Crystals of two elements: density and volume per atom

Below are density and volume per atom for 11 crystals of two elements. These are calculated values, obtained with PW91 in VASP 6.6.1. The mean atomic mass needs no calculation. It is fixed by the formula.

| crystal | structure | density (g/cm³) | mean atomic mass (u) | volume per atom (Å³) |
|---|---|---|---|---|
| WC | WC type | 15.34 | 97.9 | 10.60 |
| Au2Pb | cubic Laves | 14.89 | 200.4 | 22.34 |
| YHg | CsCl type | 9.30 | 144.7 | 25.85 |
| LiHg | CsCl type | 9.12 | 103.8 | 18.89 |
| LaTe | rock salt | 6.48 | 133.3 | 34.15 |
| CaNi2 | cubic Laves | 5.61 | 52.5 | 15.53 |
| SnSe2 | CdI2 type | 5.20 | 92.2 | 29.44 |
| CdS | wurtzite | 4.59 | 72.2 | 26.13 |
| BaS | rock salt | 4.19 | 84.7 | 33.55 |
| KI | rock salt | 2.97 | 83.0 | 46.37 |
| KBr | rock salt | 2.62 | 59.5 | 37.64 |

Crystals with a larger volume per atom mostly have a lower density. Compare YHg with CaNi2. The volume per atom is 25.85 Å³ for YHg and 15.53 Å³ for CaNi2. The density is 9.30 g/cm³ for YHg and 5.61 g/cm³ for CaNi2, so YHg has the higher density despite its larger volume per atom. YHg has the larger volume per atom, yet it is denser than CaNi2. Its atoms are heavier on average: 144.7 u against 52.5 u. Density is the mean atomic mass divided by the volume per atom, so the heavier atoms outweigh the larger volume. Of the crystals listed, 4 have the rock-salt structure. Their mean volume per atom is 37.93 Å³, against 21.25 Å³ for the others. KI and WC mark the two ends of the volume per atom range. The value is 46.37 Å³ for KI and 10.60 Å³ for WC.